### Crystals of space group P-42m: effective hole mass, minimum direct gap and effective electron mass

What follows is a table of 8 crystals of space group P-42m. The effective hole mass, minimum direct gap and effective electron mass in it were calculated at the r2SCAN level with GPAW 26.7.0.

| crystal | hole mass (mₑ) | minimum direct gap (eV) | electron mass (mₑ) |
|---|---|---|---|
| ScAl2GaN4 | 2.464 | 3.904 | 0.309 |
| YAl2GaN4 | 1.545 | 3.000 | 0.247 |
| Al2GaInN4 | 0.515 | 2.383 | 0.223 |
| CaZn6CdS8 | 0.558 | 2.463 | 0.204 |
| AlIn7P8 | 0.206 | 1.324 | 0.098 |
| CaCdHg6S8 | 0.246 | 0.608 | 0.089 |
| Al4Bi2SbAs | 0.129 | 0.798 | 0.067 |
| AlGaIn2As4 | 0.123 | 0.756 | 0.056 |

On the whole, effective electron mass and effective hole mass rise together here. Where the effective electron mass is larger, the effective hole mass is usually larger as well. Al2GaInN4 and CaZn6CdS8 go against the trend. The effective electron mass is larger for Al2GaInN4 (0.223 mₑ versus 0.204 mₑ), but the effective hole mass of Al2GaInN4 (0.515 mₑ) is smaller than that of CaZn6CdS8 (0.558 mₑ). The effective electron mass ranges from 0.056 mₑ for AlGaIn2As4 up to 0.309 mₑ for ScAl2GaN4. The 3 crystals that contain nitrogen have a mean effective electron mass of 0.260 mₑ, and the rest have a mean of 0.103 mₑ.